Below are formation energy and effective electron mass of 12 crystals that contain hafnium. They come from PBE calculations run in CP2K 2026.2. The mean atomic mass comes directly from the formula, not from the calculations.

| crystal | structure | mean atomic mass (u) | formation energy (eV/atom) | electron mass (mₑ) |
|---|---|---|---|---|
| Mg4HfN4 | P-43m | 36.86 | −0.676 | 0.319 |
| Zr2HfSi2PbO12 | C2 | 45.35 | −2.578 | 2.235 |
| LiHf2AlO6 | Pmm2 | 48.69 | −2.945 | 0.494 |
| ZrHf2GeO8 | Amm2 | 54.07 | −2.923 | 0.743 |
| Sr2ZrHfO6 | Pmma | 54.09 | −3.371 | 0.602 |
| HfZnO3 | R3c | 58.37 | −2.675 | 0.395 |
| Ba3Zr2HfO9 | Cmmm | 61.13 | −3.343 | 0.488 |
| ZrHf3O8 | I-42d | 62.89 | −3.554 | 0.640 |
| Ba3HfSn2O9 | P4/mmm | 64.79 | −2.516 | 0.218 |
| Sr2HfPbO6 | P4/mmm | 65.69 | −2.480 | 0.180 |
| HfTiPb2O6 | P4/mmm | 73.68 | −2.433 | 0.267 |
| ZrHfPb2O6 | Pmm2 | 78.01 | −2.515 | 0.315 |

The highest formation energy belongs to Mg4HfN4. The lowest belongs to ZrHf3O8. Where the formation energy is higher, the effective electron mass is usually smaller.

The tendency does not hold for Zr2HfSi2PbO12 and Ba3Zr2HfO9. Zr2HfSi2PbO12 has a higher formation energy (−2.578 eV/atom vs. −3.343 eV/atom). Its effective electron mass is nonetheless larger (2.235 mₑ vs. 0.488 mₑ). The 6 crystals that contain zirconium have a mean formation energy of −3.047 eV/atom. The others average −2.288 eV/atom.